This section reports the Young's modulus, transverse speed of sound and Poisson's ratio of 9 crystals of space group R-3. The values were computed at the PBEsol level using Quantum ESPRESSO.

| crystal | Young's modulus (GPa) | transverse speed of sound (km/s) | Poisson's ratio |
|---|---|---|---|
| Al2O3 | 321 | 5.90 | 0.229 |
| AlGaIn2O6 | 220 | 3.61 | 0.265 |
| CdPtF6 | 39 | 1.56 | 0.279 |
| Y2ScAlO6 | 203 | 3.94 | 0.282 |
| NaSbO3 | 96 | 2.77 | 0.294 |
| CaMgC2O6 | 118 | 3.97 | 0.295 |
| GaInO3 | 199 | 3.29 | 0.325 |
| CaZnC2O6 | 107 | 3.38 | 0.328 |
| CaCdC2O6 | 88 | 2.93 | 0.338 |

- Where the transverse speed of sound is higher, the Young's modulus is mostly higher too.
- The tendency does not hold for CaMgC2O6 and AlGaIn2O6. Of the two, CaMgC2O6 has the higher transverse speed of sound, at 3.97 km/s compared with 3.61 km/s. Its Young's modulus, however, is lower: 118 GPa compared with 220 GPa.
- Averaged over the 3 crystals that contain aluminium, the transverse speed of sound is 4.48 km/s. The remaining crystals average 2.98 km/s.